# Table of density of states near the Fermi level and maximum atomic spin moment for films with (110) faces

This table covers 12 films with (110) faces. Listed are density of states near the Fermi level and maximum atomic spin moment, calculated at the PBEsol level with GPAW.

| crystal | crystal structure | film | DOS within 0.2 eV of the Fermi level (states/eV per atom) | max. spin moment of an atom (μB) |
|---|---|---|---|---|
| AlFe2Ni3(110) | – | 10 Å, Al at the surface | 0.702 | 2.5 |
| FeCoPd(110) | I4mm | 9.7 Å | 1.063 | 2.9 |
| AlFe2Co(110) | P4/mmm | 7.7 Å | 1.033 | 2.4 |
| Al2CoCu(110) | – | 10 Å, Al at the surface | 0.486 | 0.5 |
| Ga6Co4Cu5(110) | – | 10 Å, Co at the surface | 0.906 | 1.6 |
| MnFeNiPd(110) | P4mm | 3.8 Å | 0.902 | 3.8 |
| Al2FeNi3(110) | – | 12 Å, Fe at the surface | 0.666 | 3.0 |
| FeRh(110) | – | 8 Å, Fe at the surface | 0.862 | 3.1 |
| FeCo2Ge(110) | Heusler | 8.0 Å | 0.588 | 2.9 |
| Mn2CoPd(110) | P4/mmm | 6.2 Å | 1.002 | 3.6 |
| CoGe(110) | CsCl type | 8.2 Å | 0.823 | 0.3 |
| FeCo(110) | – | 10 Å, Co at the surface | 0.683 | 2.8 |

Of all entries, MnFeNiPd(110) shows the largest maximum atomic spin moment and CoGe(110) the smallest: 3.8 μB against 0.3 μB. In this table, maximum atomic spin moment and density of states near the Fermi level show no clear relation. The 8 crystals that contain iron have a mean maximum atomic spin moment of 2.9 μB. The others average 1.5 μB.